Interlayer binding energy, band gap and layer spacing across sheets that contain indium

The table lists the interlayer binding energy, band gap and layer spacing of 17 sheets that contain indium, calculated with PBE+D3(BJ) in VASP 6.6.1.

| crystal | form | binding energy of the two layers (J/m²) | band gap (eV) | layer spacing (Å) |
|---|---|---|---|---|
| GaInSeS | turned 180°, S over Ga | 0.29 | 1.246 | 8.0672 |
| GaIn2Se4 | turned 180°, Se over In | 0.30 | 0.000 | 13.2047 |
| GaInS2 | parallel, S over S | 0.19 | 1.583 | 8.5606 |
| GaInSe2 | parallel, Se over a hollow | 0.29 | 1.017 | 8.1842 |
| InS | turned 180°, S over In | 0.28 | 1.415 | 8.1083 |
| YInCl2 | turned 180°, Cl over Cl | 0.19 | 0.000 | 9.5514 |
| InSbTe3 | parallel, Te over Sb | 0.42 | 0.000 | 10.0077 |
| InAuSe2 | parallel, Au over Se | 0.35 | 0.000 | 6.8339 |
| ZnIn2S4 | turned 180°, S over Zn | 0.49 | 0.000 | 12.3411 |
| GaInTe2 | turned 180°, Te over a hollow | 0.31 | 0.753 | 8.4418 |
| In2SeS | parallel, Se over a hollow | 0.29 | 1.163 | 8.1889 |
| ScInTe2S | turned 180°, S over In | 0.35 | 0.000 | 9.6073 |
| In2Te3 | parallel, Te over a deeper Te | 0.50 | 0.000 | 9.3970 |
| InSe | parallel, Se over a hollow | 0.30 | 1.032 | 8.3276 |
| In2S3 | turned 180°, S over In | 0.33 | 0.883 | 8.8849 |
| InTe | parallel, Te over Te | 0.17 | 1.201 | 9.6540 |
| GaInTeSe | parallel, Se over a hollow | 0.30 | 0.209 | 8.3824 |

Crystals with a larger band gap tend to have a lower interlayer binding energy. Compare InSe and YInCl2: InSe has the larger band gap, 1.032 eV against 0.000 eV, yet its interlayer binding energy of 0.30 J/m² is higher than the 0.19 J/m² found for YInCl2.